**Data for films that contain copper: minimum direct gap and ionisation energy**

For each of 8 films that contain copper, the table gives the minimum direct gap and ionisation energy as calculated with r2SCAN+SOC in the unnamed plane-wave code. Before the calculations reported here, each structure was relaxed using r2SCAN.

| crystal | crystal structure | film | minimum direct gap (eV) | ionisation energy (eV) |
|---|---|---|---|---|
| SrCuAs(11-20) | P6_3/mmc | 8.4 Å | 0.778 | 3.453 |
| CuAsS(100) | Pnma | 16.9 Å | 0.329 | 4.385 |
| Cu2SnTe3(100) | Imm2 | 4.3 Å | 0.472 | 4.658 |
| Cu2SiTe3(100) | Imm2 | 4.2 Å | 0.884 | 4.739 |
| Cu2GeS3(100) | Imm2 | 3.7 Å | 1.053 | 5.039 |
| CuGeAsSe(11-20) | R3m | 3.9 Å | 1.133 | 5.320 |
| CuSiAsS(11-20) | R3m | 7.5 Å | 0.902 | 5.341 |
| CuPbAsO4(010) | P-1 | 11.4 Å | 2.106 | 5.674 |

A larger minimum direct gap mostly goes with a higher ionisation energy in these crystals. Counter to this, SrCuAs(11-20) combines a larger minimum direct gap than CuAsS(100) (0.778 eV against 0.329 eV) with a lower ionisation energy (3.453 eV against 4.385 eV).